For 6 lead-doped crystals, we calculated the distance to the site's neighbours, change in volume per atom and density of states near the Fermi level with HISS, using the unnamed code. The results are given below.

| crystal | crystal structure | defect | mean distance to neighbours (Å) | change in volume (%) | DOS within 0.4 eV of the Fermi level (states/eV per atom) |
|---|---|---|---|---|---|
| La4InTe3 | I4/mmm | Pb-doped, cell of 32 atoms | 3.2557 | 0.14 | 0.33 |
| Sc6In2O | Fm-3m | Pb-doped, cell of 36 atoms | 3.1890 | 0.15 | 0.87 |
| AlCo | CsCl type | Pb-doped, cell of 32 atoms | 2.5085 | 3.03 | 0.33 |
| Al3Ni2 | P-3m1 | Pb-doped, cell of 30 atoms | 2.7699 | 2.26 | 0.20 |
| FeCo2Si | Heusler | Pb-doped, cell of 32 atoms | 2.5565 | 3.53 | 0.11 |
| InTe | rock salt | Pb-doped, cell of 32 atoms | 3.1631 | 1.03 | 0.38 |

A larger distance to the site's neighbours is, in most cases, accompanied by a smaller change in volume per atom. The trend does not hold for Pb-doped FeCo2Si and Pb-doped AlCo. Although the distance to the site's neighbours of Pb-doped FeCo2Si is larger (2.5565 Å compared with 2.5085 Å), its change in volume per atom is larger, at 3.53 % against 3.03 %. The mean distance to the site's neighbours is 3.2026 Å among the 3 crystals that contain indium and 2.6116 Å among the rest. The largest distance to the site's neighbours in the set belongs to Pb-doped La4InTe3, at 3.2557 Å, while Pb-doped AlCo has the smallest distance to the site's neighbours, at 2.5085 Å.